The following table covers 7 films that contain tungsten. It shows their calculated density of states near the Fermi level, work function and surface energy, obtained with PBE in Quantum ESPRESSO.

| crystal | crystal structure | film | DOS within 0.2 eV of the Fermi level (states/eV per atom) | work function (eV) | surface energy (J/m²) |
|---|---|---|---|---|---|
| NbW2Mo3(010) | Cmm2 | 6.8 Å | 0.909 | 4.705 | 2.959 |
| NbW2Mo(010) | Imm2 | 9.1 Å | 0.714 | 4.573 | 2.886 |
| WMoSi4(100) | C2/m | 7.9 Å | 0.549 | 4.479 | 2.362 |
| WMoC2(100) | Imm2 | 8.8 Å | 0.425 | 4.469 | 3.554 |
| AlW2Si3(110) | P4mm | 6.9 Å | 0.745 | 4.318 | 2.179 |
| WSiGe(010) | Cmcm | 12.1 Å | 0.527 | 4.290 | 1.812 |
| TiW2(100) | Fmmm | 4.8 Å | 1.121 | 3.637 | 3.037 |

NbW2Mo3(010) has the largest work function in the table, 4.705 eV. At the other end, TiW2(100) has the smallest work function, 3.637 eV. We find no clear trend connecting work function and surface energy for these crystals.